Using GPAW at the HSE06@PBE level, we obtain the electron affinity, minimum direct gap and ionisation energy of 17 films that contain aluminium, listed in the table. We first relax all structures with r2SCAN and then run the calculations on them.

```
crystal             crystal structure    film  electron affinity (eV)  minimum direct gap (eV)  ionisation energy (eV)
Al2B3As5(100)                      C2   4.1 Å                     4.0                    0.998                    4.76
Al2InSb3(010)                    Imm2  13.5 Å                     3.8                    1.688                    5.00
InAlSb2(11-20)                    R3m   4.5 Å                     3.5                    1.948                    5.29
AlIn2As3(100)                   I-4m2   8.4 Å                     3.7                    1.653                    5.35
Al2GaAs3(010)                    Imm2  12.1 Å                     3.8                    2.269                    5.54
AlInP2(100)                     P-4m2  14.0 Å                     4.1                    2.186                    5.73
AlGaInAs3(11-20)                 P3m1   4.2 Å                     3.3                    2.455                    5.75
Al3As2P(100)                    I-4m2   6.0 Å                     4.8                    1.211                    5.83
Al2GaAsP2(11-20)                 P3m1   7.8 Å                     3.9                    2.230                    5.93
Li3AlGa2Se3S3(010)                 Cm  16.5 Å                     4.0                    2.207                    6.02
Al2GaB3N6(10-10)                 P31m   8.6 Å                     2.1                    3.909                    6.03
AlAs(10-10)                  wurtzite   3.5 Å                     2.8                    3.290                    6.12
AlGa2N3(100)                     Imm2   4.7 Å                     3.7                    2.693                    6.25
Al2AsP(11-20)                     R3m   3.9 Å                     3.4                    3.013                    6.33
InAlN2(010)                    Pna2_1  10.0 Å                     4.0                    2.371                    6.34
AlN(10-10)                   wurtzite   8.1 Å                     2.7                    3.916                    6.52
TaAlO4(001)                      P2/c   9.8 Å                     3.1                    4.884                    7.99
```

The table shows a tendency for the ionisation energy to increase with the minimum direct gap. Al2GaB3N6(10-10) departs from this tendency. Its minimum direct gap is larger than that of InAlN2(010) (3.909 eV against 2.371 eV), but its ionisation energy is lower (6.03 eV against 6.34 eV). Among the crystals, TaAlO4(001) reaches the largest minimum direct gap with 4.884 eV, while Al2B3As5(100) shows the smallest minimum direct gap with 0.998 eV.